## Computed elastic constant C11 and formation energy for crystals that contain iridium

This entry gives the calculated elastic constant C11 and formation energy for 6 crystals that contain iridium, obtained with PET-OMat-S in UPET 0.3.1.

| crystal | structure | C11 (GPa) | formation energy (eV/atom) |
|---|---|---|---|
| PtIrGe | half-Heusler | 286.79 | −0.27 |
| Co3Ni2Ir | P-3m1 | 407.48 | 0.07 |
| Ir3Mo3SiGe2 | P-6 | 351.67 | −0.20 |
| GdIr3 | R-3m | 271.54 | −0.55 |
| Ga2IrRu | P4/mmm | 338.49 | −0.36 |
| CoPt2IrSi8 | R3m | 199.93 | −0.45 |

No crystal here exceeds Co3Ni2Ir in formation energy (0.07 eV/atom), and none falls below GdIr3 (−0.55 eV/atom). In most pairs of crystals, the one with the higher elastic constant C11 also has the higher formation energy. One exception involves GdIr3 and CoPt2IrSi8. The elastic constant C11 of GdIr3 (271.54 GPa) exceeds that of CoPt2IrSi8 (199.93 GPa), while its formation energy (−0.55 eV/atom) is lower than that of CoPt2IrSi8 (−0.45 eV/atom).